**Calculated bulk modulus, elastic constant C13, mean nearest-neighbour distance and Young's modulus of crystals of space group I-4m2**

Calculations with PET-MAD-S 1.6 in UPET give the bulk modulus, elastic constant C13, mean nearest-neighbour distance and Young's modulus of the 18 crystals of space group I-4m2 listed here.

```
crystal	bulk modulus (GPa)	C13 (GPa)	mean nearest-neighbour distance (Å)	Young's modulus (GPa)
Zn3Be2Se4S	69.25	52.2	2.3221	99.93
MgHg4Te3Se2	41.60	36.8	2.7408	35.46
Al2GaAs3	66.74	48.9	2.4562	99.69
AlCuAu2	138.00	107.3	2.7099	64.02
AlIn2Sb2P	51.25	40.9	2.6319	62.97
Zn3Te2Se	50.29	39.1	2.5639	67.51
MgCd4Se5	47.98	41.8	2.6301	43.56
ZnHg4S5	58.23	52.5	2.5029	46.28
LiIn2BiSe2	34.11	26.0	2.6492	42.27
TiGaAgRu	162.34	125.3	2.6645	126.94
InB2Sb2As	49.84	27.3	2.3526	41.77
ZrBN2Cl	145.82	95.5	1.7968	95.55
In5SbAs2P2	56.00	45.4	2.6218	65.52
Al2BAs2P	85.49	56.8	2.2686	141.57
AlIn2As2N	79.26	62.2	2.3418	94.92
AlIn2P3	69.23	53.6	2.4688	91.60
In3Sb2P	49.03	38.9	2.7111	60.70
Ga5Sb4As	51.82	37.0	2.6068	80.16
```

The highest Young's modulus in the table belongs to Al2BAs2P (141.57 GPa), the lowest to MgHg4Te3Se2 (35.46 GPa). The Young's modulus generally follows the bulk modulus. A higher bulk modulus usually comes with a higher Young's modulus, though not in every case. One counterexample is AlCuAu2, whose bulk modulus of 138.00 GPa is higher than that of Al2GaAs3 (66.74 GPa), although its Young's modulus, 64.02 GPa, is lower than the 99.69 GPa of Al2GaAs3. ZnHg4S5 and Zn3Te2Se also go against the trend. ZnHg4S5 has the higher bulk modulus of the two, 58.23 GPa against 50.29 GPa, and still its Young's modulus is lower, with 46.28 GPa for ZnHg4S5 and 67.51 GPa for Zn3Te2Se.